This table gives calculated values, not measured ones: the band gaps of 9 crystals that contain gallium, obtained with SCAN in GPAW 26.7.0. The crystal structures come from a prior relaxation with PBE. The formula alone fixes the mean atomic mass, so this column is not a calculated result.

```
crystal             mean atomic mass (u)  band gap (eV)
Ga2SbAs (P-4m2)                     84.0          0.000
Cs2GaAgCl6 (P-3m1)                  65.6          2.665
ScAlGa2O6 (Cm)                      30.7          3.664
Ga4InAs5 (Imm2)                     76.8          0.153
ScAl2GaN4 (Cm)                      28.1          3.419
AlGa2Sb3 (Imm2)                     88.6          0.265
AlGaInAs3 (P3m1)                    72.7          0.275
Al2GaInSb4 (Pm)                     90.7          0.158
AlGa2AsPN (C222_1)                  47.7          1.062
```

ScAlGa2O6 has the largest band gap in the table, at 3.664 eV, and Ga2SbAs the smallest, at 0.000 eV. In general, the band gap falls as the mean atomic mass rises, although not in every case.

Counter to this tendency, the band gap of AlGa2Sb3 (0.265 eV) is larger than that of Ga4InAs5 (0.153 eV), even though the mean atomic mass of AlGa2Sb3 is higher (88.6 u vs 76.8 u). The 3 crystals that contain antimony have a mean band gap of 0.141 eV, the others a mean of 1.873 eV. Some of the crystals here exist only on paper, and calculations like these do not tell which of them can be made.